Calculated density of states near the Fermi level and maximum shift of a host atom (method r2SCAN, code VASP) are tabulated for 14 hydrogen interstitials in crystals that contain boron.

```
crystal	crystal structure	defect	DOS within 0.4 eV of the Fermi level (states/eV per atom)	max. shift of a host atom (Å)
OsB2	Pmmn	H interstitial, cell of 25 atoms	0.2	0.029
RuB2	Pmmn	H interstitial, cell of 25 atoms	0.3	0.031
TiB2	P6/mmm	H interstitial, cell of 25 atoms	0.2	0.035
ThB6	Pm-3m	H interstitial, cell of 29 atoms	0.2	0.044
W2B	I4/mcm	H interstitial, cell of 25 atoms	0.5	0.047
NbB2	P6/mmm	H interstitial, cell of 25 atoms	0.3	0.055
HfB2	P6/mmm	H interstitial, cell of 25 atoms	0.1	0.057
MoB2	R-3m	H interstitial, cell of 25 atoms	0.3	0.071
TaB2	P6/mmm	H interstitial, cell of 25 atoms	0.3	0.083
CrB	Cmcm	H interstitial, cell of 25 atoms	0.6	0.085
MgHfB4	Pmmm	H interstitial, cell of 25 atoms	0.2	0.089
YB2C2	P4/mbm	H interstitial, cell of 31 atoms	0.1	0.192
Cr3B2	P4/mbm	H interstitial, cell of 31 atoms	0.7	0.226
Ga3BAs4	P3m1	H interstitial, cell of 33 atoms	0.1	0.535
```

In this set, knowing the density of states near the Fermi level gives no useful indication of the maximum shift of a host atom.